# Table of density of states near the Fermi level and formation energy for crystals of space group R3m

Below are the density of states near the Fermi level and formation energy of 18 crystals of space group R3m. Every value was computed with vdW-DF-C09 using SIESTA.

```
crystal,DOS within 0.2 eV of the Fermi level (states/eV per atom),formation energy (eV/atom)
Ga2In2Sb3As,0.07,-0.0734
Ga2In2AsN3,0.09,-0.2262
Ge5Sn3,0.12,0.0698
SiPbAs2,0.15,0.1397
GaSbTe2Se,0.17,-0.2394
AlInTeSe2,0.26,-0.5426
SiPbSb2,0.31,0.2960
Hf5AlSiC3,0.31,-0.9042
Zr5AlSiC3,0.33,-0.8907
Ti5AlSiC3,0.33,-0.9186
Ta5AlSiC3,0.34,-0.6317
GeBiSbSe4,0.36,-0.1041
Ge5Pb3,0.37,0.2134
InGeSbSe4,0.37,-0.2107
AlSbAsP,0.40,0.1174
HfTiC,0.57,-0.7288
CoPdSeO,0.83,-0.3705
FeSnS3,0.85,-0.5209
```

We see no consistent pattern between the density of states near the Fermi level and the formation energy among these entries. Replacing one element by the one below it in its group gives the series Ti5AlSiC3 −0.9186 eV/atom, Zr5AlSiC3 −0.8907 eV/atom, Hf5AlSiC3 −0.9042 eV/atom, and the formation energy follows no consistent direction. The mean formation energy is −0.8148 eV/atom for the 5 crystals that contain carbon and −0.1117 eV/atom for all the others. In this set, Ti5AlSiC3 has the lowest formation energy, at −0.9186 eV/atom, and SiPbSb2 the highest formation energy, at 0.2960 eV/atom.